Here is a table of 6 palladium-doped crystals with their change in volume per atom and distance to the site's neighbours, all calculated with GFN1-xTB in tblite.

| crystal | crystal structure | defect | change in volume (%) | mean distance to neighbours (Å) |
|---|---|---|---|---|
| RuO2 | P4_2/mnm | Pd-doped, cell of 24 atoms | 0.7 | 2.07 |
| Ag | fcc | Pd-doped, cell of 27 atoms | −0.7 | 2.98 |
| Rh | fcc | Pd-doped, cell of 27 atoms | 0.5 | 2.75 |
| Ti | hcp | Pd-doped, cell of 36 atoms | −1.2 | 2.93 |
| Nb | bcc | Pd-doped, cell of 32 atoms | −0.9 | 2.88 |
| Ru | fcc | Pd-doped, cell of 27 atoms | 0.7 | 2.77 |

Crystals with a larger distance to the site's neighbours tend to have a smaller change in volume per atom, though this is a tendency rather than a strict rule. An example that does not fit is Pd-doped Ag against Pd-doped Ti: 2.98 Å against 2.93 Å in distance to the site's neighbours, but −0.7 % against −1.2 % in change in volume per atom, so the change in volume per atom of Pd-doped Ag is larger. At the top end of the distance to the site's neighbours column sits Pd-doped Ag with 2.98 Å. At the bottom end sits Pd-doped RuO2 with 2.07 Å.